**Calculated distance to the site's neighbours and change in volume per atom for point defects in crystals that contain mercury**

Here you will find 9 point defects in crystals that contain mercury, each with its distance to the site's neighbours and change in volume per atom as calculated in VASP 6.6.1 at the PBEsol level.

| crystal | crystal structure | defect | mean distance to neighbours (Å) | change in volume (%) |
|---|---|---|---|---|
| Mg3HgSe2S2 | P3m1 | 12.5% As | 2.563 | 0.09 |
| Cd3HgS4 | P-43m | Au-doped, cell of 32 atoms | 2.445 | −0.88 |
| Hg5Te4S | Imm2 | 12.5% Bi | 2.822 | 0.42 |
| HgTe | zinc blende | 12.5% Sb | 2.986 | 3.76 |
| HgAl2Se4 | C2 | 10% Sn, +3% biaxial strain in the (110) plane | 2.706 | 0.85 |
| Zn4Hg2TeSe5 | P3m1 | 16.7% Tl | 2.804 | 0.87 |
| Cd3Hg3TeSe5 | P3m1 | 16.7% In | 2.824 | 1.13 |
| MgHgSe2 | P6_3mc | Sb-doped, cell of 32 atoms | 2.737 | 1.40 |
| ZnCd2Hg2Te5 | R3m | Al-doped, cell of 30 atoms | 2.662 | −0.12 |

Looking at the distance to the site's neighbours, Au-doped Cd3HgS4 is at the low end of the table with 2.445 Å and HgTe with 12.5% Sb at the high end with 2.986 Å. Crystals with a larger distance to the site's neighbours mostly have a larger change in volume per atom as well. It does not hold for Hg5Te4S with 12.5% Bi and Sb-doped MgHgSe2. Here the crystal with the larger distance to the site's neighbours, Hg5Te4S with 12.5% Bi (2.822 Å against 2.737 Å), is also the one whose change in volume per atom is smaller (0.42 % against 1.40 %). Splitting the table helps here: 5 crystals contain tellurium, with a mean distance to the site's neighbours of 2.820 Å, against 2.613 Å for the others.